**Table: Young's modulus, maximum zone-centre phonon frequency without LO shift and elastic constant C13 of crystals of space group P-6m2**

Below are 9 crystals of space group P-6m2. For each one, the table gives Young's modulus, maximum zone-centre phonon frequency without LO shift and elastic constant C13. The values come from PET-MAD-S 1.6 calculations in UPET 0.3.1.

| crystal | Young's modulus (GPa) | max. phonon at Γ, no LO shift (cm⁻¹) | C13 (GPa) |
|---|---|---|---|
| NbW4MoC6 | 511.58 | 787.27 | 149.98 |
| HfTi5N6 | 452.70 | 710.24 | 90.45 |
| TaV2N3 | 586.20 | 671.86 | 87.88 |
| AlW6SiC4 | 298.69 | 671.60 | 217.14 |
| Ta4NbC5 | 261.05 | 577.80 | 127.79 |
| Ge2Pb | 57.41 | 249.94 | 29.04 |
| MgZnGeSb2 | 24.46 | 242.83 | 23.23 |
| Hf7Nb2 | 138.21 | 171.19 | 44.14 |
| Rb4PCl | 11.82 | 167.40 | 4.27 |

The elastic constant C13 ranges from 4.27 GPa for Rb4PCl to 217.14 GPa for AlW6SiC4. Maximum zone-centre phonon frequency without LO shift and elastic constant C13 tend to go together. Where the maximum zone-centre phonon frequency without LO shift is higher, the elastic constant C13 is usually higher too. Compare HfTi5N6 with AlW6SiC4. HfTi5N6 has the higher maximum zone-centre phonon frequency without LO shift: 710.24 cm⁻¹ against 671.60 cm⁻¹. Its elastic constant C13 is lower, though: 90.45 GPa against 217.14 GPa. The maximum zone-centre phonon frequency without LO shift of TaV2N3 is 671.86 cm⁻¹. For AlW6SiC4, it is 671.60 cm⁻¹, nearly the same. But the elastic constant C13 values are 87.88 GPa and 217.14 GPa.